### Computed formation energy and volume per atom across crystals of two elements

Using SevenNet 0.13.0 with SevenNet-l3i5, the formation energy and volume per atom were calculated for 12 crystals of two elements, and the table below gives the values. As for the mean atomic mass, it follows from the formula rather than from the calculations.

| crystal | structure | formation energy (eV/atom) | mean atomic mass (u) | volume per atom (Å³) |
|---|---|---|---|---|
| SiO2 | Ama2 | -2.80 | 20.03 | 15.9 |
| SiO2 | P2_13 | -2.80 | 20.03 | 15.8 |
| Y2O3 | R-3c | -3.51 | 45.16 | 15.0 |
| NbN | zinc blende | -0.69 | 53.46 | 13.7 |
| Cu2Ge | P4/nmm | 0.03 | 66.57 | 14.0 |
| SiSn | CsCl type | 0.45 | 73.40 | 21.4 |
| Ag2O | Pn-3m | -0.09 | 77.25 | 18.9 |
| Ge3Sn | Pmn2_1 | 0.02 | 84.15 | 26.7 |
| Nb3Mo | Fm-3m | -0.07 | 93.67 | 17.6 |
| NbMo3 | Fm-3m | -0.07 | 95.19 | 16.5 |
| HfSe2 | fluorite | -1.03 | 112.14 | 23.8 |
| Nb3Te4 | P6_3/m | -0.47 | 112.73 | 26.5 |

With 26.7 Å³, Ge3Sn shows the largest volume per atom of the set, whereas NbN, at 13.7 Å³, shows the smallest volume per atom. On the whole, a larger volume per atom goes with a higher mean atomic mass in this table. An exception to the tendency is found in SiO2 (Ama2) and Cu2Ge, where the volume per atom is larger for SiO2 (Ama2) (15.9 Å³ versus 14.0 Å³) while the mean atomic mass of SiO2 (Ama2) is lower (20.03 u versus 66.57 u).